**Data on crystals of space group P3m1 that contain selenium: lattice parameter a and bulk modulus**

All lattice parameter a and bulk modulus values for the 18 crystals of space group P3m1 that contain selenium below were calculated in SIESTA at the LDA level.

| crystal | a (Å) | bulk modulus (GPa) |
|---|---|---|
| Zn3CdTe2Se2 | 4.1832 | 57.1 |
| Zn4Hg2Te3Se3 | 4.2028 | 65.0 |
| Cd2TeSe | 4.4173 | 53.2 |
| GeSnSe2S2 | 3.6457 | 50.0 |
| PtSeS | 3.6509 | 81.7 |
| HfSnSe3S | 3.7066 | 46.5 |
| Al4Se3S | 3.6677 | 33.5 |
| MgZnSe2 | 4.0773 | 59.3 |
| LiInSe2 | 4.1439 | 36.2 |
| Cd2HgSeS2 | 4.1499 | 65.5 |
| Zn3CdTe2SeS | 4.1280 | 58.7 |
| MgCdHgSe3 | 4.2769 | 56.1 |
| ZnCdHgSe3 | 4.1553 | 66.5 |
| CdGeSe | 3.8056 | 60.1 |
| BeCd2Se3 | 3.9957 | 63.7 |
| Re2SeS3 | 3.1080 | 56.7 |
| Mg2Cd2TeSe3 | 4.3250 | 49.8 |
| Hf2SeS3 | 3.5850 | 46.1 |

The lattice parameter a is largest for Cd2TeSe, at 4.4173 Å, and smallest for Re2SeS3, at 3.1080 Å. No evident connection between the bulk modulus and the lattice parameter a emerges from these data.

Taken separately, the 8 crystals that contain sulfur average 3.7052 Å in lattice parameter a, and the rest average 4.1583 Å. Similar bulk moduli, 56.1 GPa for MgCdHgSe3 and 56.7 GPa for Re2SeS3, go here with distinctly different lattice parameters a, 4.2769 Å and 3.1080 Å.